## Calculated transverse speed of sound and band gap of crystals that contain calcium

Below we give the transverse speed of sound and band gap for 6 crystals that contain calcium, as calculated with LDA in VASP.

```
crystal,structure,transverse speed of sound (km/s),band gap (eV)
CaHfSi2,Amm2,3.377,0.000
CaLa,P4/mmm,1.691,0.000
BaCaLi2H6,Fm-3m,4.070,1.645
BaCaCl2F2,P4mm,2.503,4.762
CaMgFeH6,F-43m,4.302,1.472
BaCaSn2O6,P4/mmm,3.768,1.559
```

With 4.302 km/s, CaMgFeH6 reaches the highest transverse speed of sound of the set. CaLa marks the other end with 1.691 km/s. In this set, the band gap does not follow the transverse speed of sound in any evident way. Whether all of these crystals can be prepared remains open from such calculations, since some exist only on paper.